## Table of elastic constant C33, lattice parameter a, elastic constant C12 and elastic constant C13: crystals of space group P3m1 that contain carbon

For 12 crystals of space group P3m1 that contain carbon, the elastic constant C33, lattice parameter a, elastic constant C12 and elastic constant C13 were calculated with PET-OMat-S using UPET, and the table gives the results.

```
crystal     C33 (GPa)   a (Å)  C12 (GPa)  C13 (GPa)
ZrMoCN            485  3.0516        165      155.6
WMoSiC            462  2.9671        192      176.6
Si3SnC4           443  3.2189         82       58.3
AlWCN             424  3.1163        179      114.8
TiWSiC3           382  3.1892        130      123.8
V4MoAs4C          361  3.1446         84      137.1
Zr3Al2W3C4        292  3.1787        102      136.7
Ti3V5C4           277  2.9551        285      104.1
Sn2PbC3           240  3.6520         54       39.8
Al2CS             152  3.4580         65       27.5
Si3Ge5Pb3C         96  4.0842         29       35.8
SiGe2Sn3C2         48  3.4679         49       10.4
```

In most pairs, the crystal with the higher elastic constant C12 has the smaller lattice parameter a. The tendency fails for TiWSiC3 and V4MoAs4C. Although TiWSiC3 has the higher elastic constant C12, 130 GPa against 84 GPa, its lattice parameter a of 3.1892 Å is larger than the 3.1446 Å of V4MoAs4C. Split by whether they contain molybdenum, the crystals differ in mean lattice parameter a: 3.0544 Å for those 3, 3.3689 Å for the others. Calculations of this kind do not show whether all of these crystals can be made. Some exist only on paper.